# Computed electron affinity and mean nearest-neighbour distance for films that contain nickel

For 7 films that contain nickel, the electron affinity and mean nearest-neighbour distance were calculated with r2SCAN using VASP and are given below.

```
crystal            crystal structure                    film  electron affinity (eV)  mean nearest-neighbour distance (Å)
NiSi2P3(100)                    Imm2                   7.0 Å                   5.383                                 2.20
La2ZnNiO6(11-20)                 R-3                  11.0 Å                   5.529                                 1.98
MgNiO2(001)                        –  8 Å, Ni at the surface                   3.638                                 2.06
ScNiSb(110)             half-Heusler                   8.5 Å                   3.690                                 2.53
NaNiO2(100)                     C2/m                  10.0 Å                   5.581                                 1.97
CaZrNi2Sb2(11-20)                R3m                   8.7 Å                   3.524                                 2.56
KMgNiIO6(11-20)                 P312                   5.2 Å                   5.691                                 1.96
```

The largest mean nearest-neighbour distance belongs to CaZrNi2Sb2(11-20) (2.56 Å), the smallest to KMgNiIO6(11-20) (1.96 Å). In most cases, the electron affinity is smaller where the mean nearest-neighbour distance is larger. NiSi2P3(100) departs from this trend: its mean nearest-neighbour distance of 2.20 Å exceeds the 2.06 Å of MgNiO2(001), yet its electron affinity of 5.383 eV is larger than the 3.638 eV of MgNiO2(001).